## Substitution energy and distance to the site's neighbours of point defects in crystals that contain antimony

This table holds substitution energy and distance to the site's neighbours for 17 point defects in crystals that contain antimony, all calculated in SevenNet at the SevenNet-0 level.

\begin{tabular}{lrrrr}
\hline
crystal & crystal structure & defect & substitution energy (eV) & mean distance to neighbours (Å) \\
\hline
YbBiSb & Amm2 & Si-doped, cell of 36 atoms & 1.030 & 3.506 \\
Al3In5Sb6P2 & Pm & N-doped, cell of 32 atoms & 0.914 & 2.062 \\
AlGa2Sb3 & I-4m2 & Si-doped, −1\% biaxial strain in the (001) plane, cell of 30 atoms & 0.760 & 2.642 \\
Al6GaSbP6 & R3m & In-doped, cell of 42 atoms & 0.645 & 2.706 \\
CoSbS & Pmn2\_1 & Bi-doped, cell of 24 atoms & 0.580 & 2.637 \\
FeSb3 & Im-3 & Cu-doped, cell of 32 atoms & 0.453 & 2.652 \\
Al4SbAs2P & P-42m & N-doped, cell of 64 atoms & 0.431 & 1.986 \\
GaInSbAs & R3m & Cd-doped, cell of 28 atoms & 0.154 & 2.718 \\
PbSb2Te4 & – & Al-doped, sheet, cell of 28 atoms & 0.146 & 2.948 \\
GaAlSb2 & Pm & In-doped, cell of 24 atoms & 0.110 & 2.828 \\
Nb2MnCoSb2 & R3m & Ni-doped, cell of 24 atoms & 0.105 & 2.637 \\
GaInSbP & P3m1 & Cd-doped, cell of 36 atoms & 0.023 & 2.710 \\
Al4SbAs3 & Pmm2 & Te-doped, cell of 32 atoms & -0.258 & 2.711 \\
Al5SbAs4 & I-4 & Te-doped, cell of 40 atoms & -0.293 & 2.708 \\
Zn2BiSbO6 & R-3 & F-doped, cell of 30 atoms & -0.510 & 2.185 \\
AlBSb2 & R3m & Si-doped, cell of 28 atoms & -0.688 & 2.661 \\
AlIn4Sb3N2 & R3m & Se-doped, cell of 30 atoms & -1.466 & 2.791 \\
\hline
\end{tabular}

No clear link between distance to the site's neighbours and substitution energy appears in these data. Si-doped AlGa2Sb3 and Si-doped AlBSb2 have nearly the same distance to the site's neighbours (2.642 Å, 2.661 Å) but clearly different substitution energy (0.760 eV, −0.688 eV).

Defects here carry no charge. Energies are given for atoms exchanged with the pure elements.